### Calculated density of states near the Fermi level and surface energy of films with (100) faces that contain aluminium

The density of states near the Fermi level and surface energy of 9 films with (100) faces that contain aluminium are given below. These values come from calculations with PBEsol in SIESTA.

```
crystal	crystal structure	film	DOS within 0.2 eV of the Fermi level (states/eV per atom)	surface energy (J/m²)
AlCuAg(100)	I4mm	4.7 Å	0.284	1.67
Zn2Al5(100)	C2/m	9.4 Å	0.409	1.19
Al3NiPtRh(100)	Amm2	6.3 Å	0.416	1.71
Al5Cu3Ru2(100)	C2/m	18.2 Å	0.423	2.46
Al2NiPt(100)	P2_1	4.7 Å	0.482	1.96
Al4Ni3Pt(100)	Cmmm	8.7 Å	0.514	2.52
LaAl3Cu(100)	I4mm	8.5 Å	0.626	1.54
BaAl4(100)	I4/mmm	4.5 Å	0.667	1.01
Al2CoCu(100)	Pmn2_1	6.2 Å	0.695	1.83
```

For Al4Ni3Pt(100) the surface energy is 2.52 J/m², the highest value in the table. For BaAl4(100) it is 1.01 J/m², the lowest value. Does the surface energy follow the density of states near the Fermi level? For these crystals, no clear pattern emerges. Some crystals here contain platinum, namely 3 of them. Their surface energy averages 2.06 J/m². The rest average 1.62 J/m².